Here you will find 15 films with (110) faces together with their band gap and ionisation energy. Every value comes from a PBE calculation run in CP2K 2026.2. Before these calculations, the crystal structures had been relaxed with r2SCAN.

| crystal | crystal structure | film | band gap (eV) | ionisation energy (eV) |
|---|---|---|---|---|
| InAgSe2(110) | I-42d | 10.7 Å | 1.03 | 5.6 |
| Li2SiO3(110) | Cmc2_1 | 13.7 Å | 4.54 | 6.9 |
| SiO2(110) | I-42d | 7.1 Å | 4.06 | 8.0 |
| Ge(110) | diamond | 6.1 Å, H-capped | 1.22 | 4.6 |
| LuPO4(110) | I4_1/amd | 7.2 Å | 4.52 | 7.4 |
| Ba2YTaO6(110) | Fm-3m | 11.9 Å | 2.36 | 5.2 |
| Rb2SiF6(110) | Fm-3m | 9.2 Å | 6.55 | 8.1 |
| InAgS2(110) | I-42d | 4.2 Å | 2.08 | 6.1 |
| ZrCoBi(110) | half-Heusler | 4.4 Å | 0.19 | 3.9 |
| GaCuS2(110) | I-42d | 9.4 Å | 1.42 | 5.3 |
| LaSO(110) | Cmce | 13.4 Å | 1.70 | 3.4 |
| LiF(110) | rock salt | 4.3 Å | 5.74 | 6.8 |
| Rb2Se(110) | antifluorite | 17.2 Å | 1.55 | 3.3 |
| RbBr(110) | rock salt | 12.4 Å | 3.66 | 5.4 |
| Al7Sb2As5(110) | – | 14 Å, Sb at the surface | 0.39 | 4.7 |

The largest band gap in this set belongs to Rb2SiF6(110) (6.55 eV). The smallest belongs to ZrCoBi(110) (0.19 eV). There is a general trend in the table for the ionisation energy to be higher where the band gap is larger. An example that goes the other way: the band gap of LaSO(110) (1.70 eV) is larger than that of InAgSe2(110) (1.03 eV), and still LaSO(110) has a lower ionisation energy, 3.4 eV compared with 5.6 eV. If you split the table, the 3 crystals that contain silicon come to a mean band gap of 5.05 eV, compared with 2.15 eV for the rest.